**Table of minimum direct gap and ionisation energy: films with (100) faces**

The table gives minimum direct gap and ionisation energy for 9 films with (100) faces, calculated with HSE06@PBE in GPAW. Geometries come from an earlier relaxation with PBE.

| crystal | crystal structure | film | minimum direct gap (eV) | ionisation energy (eV) |
|---|---|---|---|---|
| CsPbBr3(100) | I4/mcm | 4.2 Å | 2.758 | 6.49 |
| Ga4InP5(100) | Imm2 | 5.9 Å | 1.403 | 5.81 |
| Al4GaAs5(100) | Imm2 | 4.1 Å | 2.555 | 5.99 |
| HfO2(100) | P4_2/nmc | 9.0 Å | 4.911 | 6.25 |
| Al2Ga3As3P2(100) | Imm2 | 8.0 Å | 1.875 | 5.70 |
| ZrGeO4(100) | Cmmm | 13.2 Å | 2.709 | 9.00 |
| MgF2(100) | rutile | 7.0 Å | 8.664 | 11.32 |
| HfGeO4(100) | I-4m2 | 7.7 Å | 4.611 | 7.98 |
| Zr2SiSnO8(100) | I-4m2 | 10.2 Å | 4.457 | 8.12 |

The ionisation energy ranges from 5.70 eV for Al2Ga3As3P2(100) to 11.32 eV for MgF2(100). As a rule, though with exceptions, a crystal with a larger minimum direct gap here also has a higher ionisation energy. Not every pair follows the tendency. HfO2(100) has a larger minimum direct gap than ZrGeO4(100) (4.911 eV and 2.709 eV), but its ionisation energy is lower (6.25 eV and 9.00 eV). Taking the 3 crystals that contain gallium, the ionisation energy averages 5.83 eV, against 8.19 eV for the remainder.